# Computed electron affinity, mean nearest-neighbour distance, band gap and ionisation energy for a set of films with (11-20) faces

Calculated values (PBEsol, the unnamed code) of the electron affinity, mean nearest-neighbour distance, band gap and ionisation energy are tabulated for 14 films with (11-20) faces.

```
crystal             crystal structure    film  electron affinity (eV)  mean nearest-neighbour distance (Å)  band gap (eV)  ionisation energy (eV)
BaAgP(11-20)                 P6_3/mmc   8.9 Å                   2.683                                2.693           0.63                    3.31
GaIn2Sb3(11-20)                  P3m1   9.0 Å                   3.947                                2.727           0.64                    4.59
GaHgSbTe(11-20)                   R3m   8.9 Å                   4.066                                2.658           0.74                    4.81
AlGa2SbAs2(11-20)                P3m1   8.2 Å                   4.129                                2.471           0.79                    4.91
In4AsP3(11-20)                   P3m1  10.5 Å                   4.060                                2.535           1.17                    5.23
Al2In3As2P3(11-20)                R3m   4.1 Å                   3.708                                2.406           1.84                    5.55
HgCdTe2(11-20)                   P3m1   4.6 Å                   3.429                                2.727           1.93                    5.36
Be2CdHgS4(11-20)                 P3m1   5.6 Å                   3.961                                2.198           2.05                    6.01
LiCuBrCl(11-20)                  P3m1   7.8 Å                   2.921                                2.296           2.39                    5.31
Zn2SeS(11-20)                    P3m1   7.8 Å                   3.587                                2.301           2.42                    6.01
MgTiO3(11-20)                     R3c   7.6 Å                   3.898                                1.874           3.07                    6.97
Mg2BrCl3(11-20)                 P-6m2   8.6 Å                   3.531                                2.430           3.13                    6.66
Al3GaO6(11-20)                    R-3   9.8 Å                   4.192                                1.815           3.46                    7.65
LiAlO2(11-20)                    R-3m  14.0 Å                   2.206                                1.907           3.63                    5.84
```

Crystals with a larger band gap mostly have a smaller mean nearest-neighbour distance. Against the tendency, the mean nearest-neighbour distance of Mg2BrCl3(11-20) is larger than that of Be2CdHgS4(11-20) (2.430 Å against 2.198 Å), although Mg2BrCl3(11-20) has the larger band gap (3.13 eV against 2.05 eV). MgTiO3(11-20) and Mg2BrCl3(11-20) have nearly the same band gap (3.07 eV and 3.13 eV) but clearly different mean nearest-neighbour distances (1.874 Å and 2.430 Å).